Calculations with PET-OMat-S in UPET were carried out for 12 crystals of space group R-3m. The table lists the resulting density, Debye temperature and bulk modulus.

\begin{tabular}{lrrr}
\hline
crystal & density (g/cm³) & elastic Debye temperature (K) & bulk modulus (GPa) \\
\hline
YPt3B & 13.92 & 238.7 & 173.9 \\
Hf2VMn4W & 11.96 & 347.6 & 192.0 \\
Ta6Al7 & 9.98 & 381.9 & 153.4 \\
CoNi2Ru & 9.79 & 475.4 & 215.3 \\
Cu3Rh & 9.70 & 374.0 & 163.8 \\
Co2Ni2Pd & 9.55 & 443.0 & 176.3 \\
VCr4N5 & 6.22 & 713.9 & 230.0 \\
Ti3NbN4 & 6.10 & 732.9 & 273.9 \\
ScVAs2 & 5.61 & 352.9 & 91.3 \\
ScAl4Ga3N8 & 5.27 & 832.0 & 213.1 \\
AlCuO2 & 4.99 & 592.4 & 165.7 \\
Al8Ge5B & 3.37 & 255.4 & 60.9 \\
\hline
\end{tabular}

The bulk modulus was highest for Ti3NbN4 (273.9 GPa) and lowest for Al8Ge5B (60.9 GPa). As a rule, where the bulk modulus was higher, the Debye temperature was higher too. YPt3B and Ta6Al7 went against this trend. YPt3B had the higher bulk modulus of the two (173.9 GPa against 153.4 GPa), yet its Debye temperature was lower: 238.7 K against 381.9 K. Similar bulk modulus did not mean similar Debye temperature here: CoNi2Ru and ScAl4Ga3N8 had 215.3 GPa and 213.1 GPa, but 475.4 K and 832.0 K. The mean bulk modulus was 239.0 GPa among the 3 crystals that contain nitrogen and 154.7 GPa among the rest.